### Table of density of states near the Fermi level, energy above the bulk and work function, sheets that contain selenium

Calculations with PBE+D3(BJ) in GPAW 26.7.0 gave density of states near the Fermi level, energy above the bulk and work function for 12 sheets that contain selenium. The results are listed below.

```
crystal             form  DOS within 0.2 eV of the Fermi level (states/eV per atom)  energy above the bulk (J/m²)  work function (eV)
Sn3TeSe3S2  single layer                                                       0.16                         0.345               5.234
ZrSnTe2Se2  single layer                                                       0.26                         0.369               5.375
Hf3SnSe8    single layer                                                       0.13                         0.392               5.653
HfSnSe4         3 layers                                                       0.23                         0.401               5.834
NbSn2Se6        2 layers                                                       0.22                         0.406               5.388
HgSiSeC         4 layers                                                       0.35                         0.441               3.989
Cu2Sb2Se5       2 layers                                                       0.60                         0.462               4.871
Hf2TaSe4S2      2 layers                                                       0.31                         0.489               5.038
AuSe            2 layers                                                       0.16                         0.529               4.922
TiMoSe4         2 layers                                                       0.55                         0.589               5.562
ReWSe4          2 layers                                                       0.39                         0.612               4.130
TaMoSe4         2 layers                                                       0.60                         0.646               5.444
```

A higher energy above the bulk mostly goes with a higher density of states near the Fermi level. Compare AuSe and ZrSnTe2Se2. For AuSe, the energy above the bulk is 0.529 J/m², for ZrSnTe2Se2 it is 0.369 J/m². So the energy above the bulk of AuSe is higher. But the density of states near the Fermi level of AuSe, 0.16 states/eV per atom, is lower than that of ZrSnTe2Se2, 0.26 states/eV per atom. A further exception follows. ReWSe4 has a higher energy above the bulk than Cu2Sb2Se5 (0.612 J/m² against 0.462 J/m²). Its density of states near the Fermi level is lower (0.39 states/eV per atom against 0.60 states/eV per atom). For the 5 crystals that contain tin, the density of states near the Fermi level averages 0.20 states/eV per atom. For the remaining crystals it averages 0.42 states/eV per atom.